We consider 10 crystals that contain nitrogen. Their volume per atom, formation energy and maximum zone-centre phonon frequency without LO shift were calculated at the SevenNet-l3i5 level with SevenNet 0.13.0 and are listed in the table.

| crystal | structure | volume per atom (Å³) | formation energy (eV/atom) | max. phonon at Γ, no LO shift (cm⁻¹) |
|---|---|---|---|---|
| YScAlN3 | P2_1 | 13.99 | −1.5485 | 691.10 |
| ZrHfCN | P3m1 | 12.60 | −1.2601 | 720.42 |
| Sc3In2N5 | I4/mmm | 12.14 | −1.0474 | 583.37 |
| Ta5CrN6 | P-31m | 10.66 | −0.8027 | 599.97 |
| Hf3Ge3N8 | R-3m | 11.92 | −0.7481 | 713.93 |
| Ge3N4 | P31c | 12.76 | −0.0912 | 840.97 |
| Fe7NiN2 | P4/mmm | 10.24 | −0.0659 | 448.04 |
| MnNi3N | P4/mmm | 10.61 | −0.0526 | 544.16 |
| Ni2NCl | P4_2 | 14.14 | 0.1547 | 840.81 |
| Cu2NCl | P4_2 | 16.83 | 0.3120 | 779.90 |

In general, the maximum zone-centre phonon frequency without LO shift is higher where the volume per atom is larger, with some exceptions. An example that departs from the trend is YScAlN3. Its volume per atom of 13.99 Å³ lies above the 12.60 Å³ of ZrHfCN, yet its maximum zone-centre phonon frequency without LO shift is lower: 691.10 cm⁻¹ against 720.42 cm⁻¹. The values of the maximum zone-centre phonon frequency without LO shift span a range between Fe7NiN2, at 448.04 cm⁻¹, and Ge3N4, at 840.97 cm⁻¹.